# Point defects in crystals that contain tellurium: calculated outward shift of the neighbours and defect formation energy

This table gives outward shift of the neighbours and defect formation energy for 18 point defects in crystals that contain tellurium. The values are not measured. They were calculated with PET-OMat-S+D3(BJ), using UPET 0.3.1.

| crystal | crystal structure | defect | mean outward shift of neighbours (Å) | defect formation energy (eV) |
|---|---|---|---|---|
| MgHgTe2 | R3m | Te vacancy (next to 1 Hg and 3 Mg), cell of 27 atoms | -0.3 | 1.99 |
| Bi5SbTe6 | P3m1 | Te vacancy (site 2 of 6), cell of 35 atoms | -0.2 | 1.45 |
| Bi3SbTe5S | Pm | Te vacancy (site 5 of 5), cell of 29 atoms | -0.1 | 1.42 |
| Al2TeSe | R3m | Al vacancy (next to 1 Al and 3 Te), cell of 27 atoms | -0.7 | 1.51 |
| Bi3SbTe6 | – | Bi vacancy (site 1 of 3), sheet, cell of 19 atoms | 0.2 | 2.08 |
| Sb2Te3 | R-3m | Te vacancy (3-fold site), +3% biaxial strain in the (0001) plane, cell of 34 atoms | 0.1 | 1.37 |
| Mo2TeSe3 | P-3m1 | Te vacancy, cell of 35 atoms | 0.0 | 2.53 |
| BiSb3Te4Se2 | – | Sb-on-Se antisite (site 2 of 2), sheet, cell of 20 atoms | 0.0 | 0.97 |
| BiSb3Te3Se3 | R3m | Sb vacancy (site 2 of 3), cell of 29 atoms | -0.1 | 1.66 |
| Cs4CdHgTe2 | R-3m | Cd-on-Hg antisite, −2% biaxial strain in the (0001) plane, cell of 32 atoms | 0.0 | 0.64 |
| Bi4Te3S3 | Cm | Te vacancy (next to 6 Bi), cell of 29 atoms | -0.2 | 1.74 |
| NaSbTe2 | R-3m | Sb vacancy, cell of 27 atoms | 0.0 | 2.43 |
| Cd3Te2Se | P3m1 | Cd-on-Se antisite, cell of 24 atoms | 0.2 | 3.14 |
| LiInTe2 | I-42d | Li-on-In antisite, cell of 32 atoms | -0.1 | 1.15 |
| BiSbTe3 | – | Te vacancy (next to 3 Bi and 3 Sb), sheet, cell of 34 atoms | -0.2 | 2.01 |
| Cd6TeSe2S3 | Cm | S vacancy (site 1 of 3), cell of 35 atoms | -0.2 | 2.72 |
| Ga4TeSeS2 | P3m1 | Te-on-Ga antisite (site 4 of 4), cell of 32 atoms | 0.2 | 2.98 |
| Cd3TeSeS | P3m1 | Te-on-S antisite, −1.5% biaxial strain in the (0001) plane, cell of 24 atoms | 0.2 | 0.72 |

The defect formation energy is highest for the Cd-on-Se antisite in Cd3Te2Se, at 3.14 eV, and lowest for the Cd-on-Hg antisite in Cs4CdHgTe2, at 0.64 eV. For these crystals, the outward shift of the neighbours and the defect formation energy are not related in any obvious way.